Computed band gap and surface energy for films that contain lead

Using the unnamed code at the PBEsol level, I obtained the band gap and surface energy of 6 films that contain lead, as listed below.

| crystal | crystal structure | film | band gap (eV) | surface energy (J/m²) |
|---|---|---|---|---|
| GeSnPb3C3(11-20) | P3m1 | 5.9 Å | 0.00 | 0.22 |
| NaPb3(111) | Cu3Au type | 8.4 Å | 0.00 | 0.39 |
| Li4Ag2PbBi(11-20) | R3m | 4.7 Å | 0.00 | 0.60 |
| PbTe(001) | rock salt | 19.3 Å | 0.92 | 0.23 |
| MoPbO4(001) | I4_1/a | 6.0 Å | 3.02 | 0.24 |
| PbClF(100) | P4/nmm | 6.1 Å | 3.28 | 0.38 |

I find the highest surface energy for Li4Ag2PbBi(11-20) (0.60 J/m²) and the lowest for GeSnPb3C3(11-20) (0.22 J/m²). Knowing the band gap of a crystal in this table tells me little about its surface energy.